What follows is a table of band gap and volume per atom for 6 crystals of space group R3m that contain sulfur, computed with PBE in VASP 6.6.1. Expect PBE band gaps to be smaller than what is measured, as is usually the case.

```
crystal    band gap (eV)  volume per atom (Å³)
CdS                 1.01                 26.14
Ge2S                0.00                 19.60
ZnCd3Se3S           0.70                 27.24
Ti2S                0.00                 16.08
ZnS7                0.71                 26.89
InRuS3              0.00                 20.52
```

On the whole, the band gap goes up with the volume per atom: where the volume per atom is larger, the band gap is mostly larger too. Compare ZnCd3Se3S with CdS: the volume per atom is 27.24 Å³ for ZnCd3Se3S and 26.14 Å³ for CdS, so ZnCd3Se3S has the larger volume per atom. Even so, its band gap of 0.70 eV is smaller than the 1.01 eV of CdS.